Results for crystals of space group F-43m: maximum zone-centre phonon frequency without LO shift, bulk modulus and shear modulus

This table gives computed maximum zone-centre phonon frequency without LO shift, bulk modulus and shear modulus for 11 crystals of space group F-43m. The calculations used PET-OMat-S as implemented in UPET.

| crystal | max. phonon at Γ, no LO shift (cm⁻¹) | bulk modulus (GPa) | shear modulus (GPa) |
|---|---|---|---|
| MgCo4NiO8 | 699.0 | 192 | 58.46 |
| GaCo4AuS8 | 416.9 | 108 | 53.10 |
| MnAlCoSi | 361.2 | 201 | 96.10 |
| TiPd5 | 346.5 | 156 | 55.23 |
| LiLu4ScS8 | 335.3 | 58 | 19.14 |
| TiAlWMo | 329.1 | 190 | 49.60 |
| ScPd5 | 322.8 | 141 | 51.05 |
| AlNiCu2 | 303.4 | 150 | 33.89 |
| GaMo4Te8 | 269.3 | 61 | 40.52 |
| LuAlNiRe | 254.2 | 130 | 40.92 |
| GdMgIr4 | 233.0 | 195 | 45.37 |

In most cases, the crystals with a higher maximum zone-centre phonon frequency without LO shift also have a higher shear modulus. LiLu4ScS8 and GdMgIr4 run against this trend. LiLu4ScS8 has the higher maximum zone-centre phonon frequency without LO shift (335.3 cm⁻¹ against 233.0 cm⁻¹). Yet its shear modulus is lower (19.14 GPa against 45.37 GPa). We separate the 3 crystals that contain cobalt from the rest. Their mean maximum zone-centre phonon frequency without LO shift is 492.4 cm⁻¹, against 299.2 cm⁻¹ for the others. The maximum zone-centre phonon frequency without LO shift spans from 233.0 cm⁻¹ for GdMgIr4 to 699.0 cm⁻¹ for MgCo4NiO8. Whether every crystal here can be made is not settled by such calculations. Some of them are known only on paper.